**Table of mean nearest-neighbour distance, electron affinity and surface energy for films that contain lanthanum**

For 16 films that contain lanthanum, I calculated the mean nearest-neighbour distance, electron affinity and surface energy with r2SCAN in VASP 6.6.1. The results are in the table below.

| crystal | crystal structure | film | mean nearest-neighbour distance (Å) | electron affinity (eV) | surface energy (J/m²) |
|---|---|---|---|---|---|
| LaScAl2O6(100) | Imm2 | 8.0 Å | 1.9441 | 2.81 | 1.760 |
| LaLuY2O6(010) | Cm | 5.5 Å | 2.1643 | 1.26 | 1.551 |
| CaLaAlO4(100) | I4mm | 7.4 Å | 2.0115 | 1.27 | 1.364 |
| La2ZnNiO6(11-20) | R-3 | 11.0 Å | 1.9798 | 5.53 | 1.279 |
| LaLuO3(11-20) | P3m1 | 3.7 Å | 2.1512 | 1.32 | 1.063 |
| LaSO(110) | Cmce | 13.4 Å | 2.2309 | 1.61 | 0.972 |
| LaOF(0001) | R-3m | 13.4 Å | 2.4535 | 1.31 | 0.920 |
| LaCO(010) | C2/m | 4.0 Å | 1.9015 | 1.17 | 0.818 |
| LaCuSeO(100) | P4/nmm | 8.0 Å | 2.3360 | 1.88 | 0.802 |
| La2O3(0001) | P-3m1 | 12.1 Å | 2.4288 | 1.28 | 0.800 |
| LaSeF(11-20) | P6_3/mmc | 8.4 Å | 2.5725 | 2.73 | 0.797 |
| La2BiN(100) | P4/nmm | 4.8 Å | 2.4820 | 2.29 | 0.749 |
| LaZnSbO(100) | P4/nmm | 8.4 Å | 2.4569 | 2.31 | 0.737 |
| LaAs(001) | rock salt | 12.4 Å | 3.0338 | 3.71 | 0.634 |
| NaLaTe2(10-10) | R-3m | 6.6 Å | 3.0579 | 2.92 | 0.582 |
| LaCl3(0001) | P6_3/m | 8.7 Å | 2.8107 | 3.13 | 0.377 |

The surface energy and the mean nearest-neighbour distance tend to move in opposite directions: crystals with a higher surface energy mostly show a smaller mean nearest-neighbour distance. An exception can be seen in LaLuY2O6(010), whose surface energy (1.551 J/m²) is higher than that of LaCO(010) (0.818 J/m²), while its mean nearest-neighbour distance (2.1643 Å) is larger than that of LaCO(010) (1.9015 Å). Taking separately the 11 crystals that contain oxygen, I find a mean surface energy of 1.097 J/m², compared with 0.628 J/m² for the other crystals. In the table, LaScAl2O6(100) has the highest surface energy and LaCl3(0001) the lowest surface energy, with values of 1.760 J/m² and 0.377 J/m² respectively.